### Crystals of space group Aem2 that contain arsenic and their calculated formation energy and lattice parameter b

This table holds calculated values of the formation energy and lattice parameter b for 8 crystals of space group Aem2 that contain arsenic, obtained with r2SCAN in VASP 6.6.1. The mean atomic mass is given by the formula and is not a calculated result.

```
crystal,mean atomic mass (u),formation energy (eV/atom),b (Å)
CdPbAs2,117.36,-0.052,8.829
CdSnAs2,95.24,-0.177,8.681
Cd2GeSnAs4,89.48,-0.137,8.511
CuAg2AsS4,60.31,-0.111,8.453
MgZnSn2As4,78.35,-0.311,8.432
CdGeAs2,83.72,-0.118,8.383
CdSiAs2,72.58,-0.155,8.221
Zn2GeSnAs4,77.72,-0.216,8.171
```

The lattice parameter b ranges from 8.171 Å for Zn2GeSnAs4 to 8.829 Å for CdPbAs2. Crystals with a higher mean atomic mass tend to have a larger lattice parameter b as well, though the relation is not strict. An exception is CdGeAs2: its mean atomic mass of 83.72 u is higher than that of CuAg2AsS4 (60.31 u), while its lattice parameter b of 8.383 Å is smaller than that of CuAg2AsS4 (8.453 Å).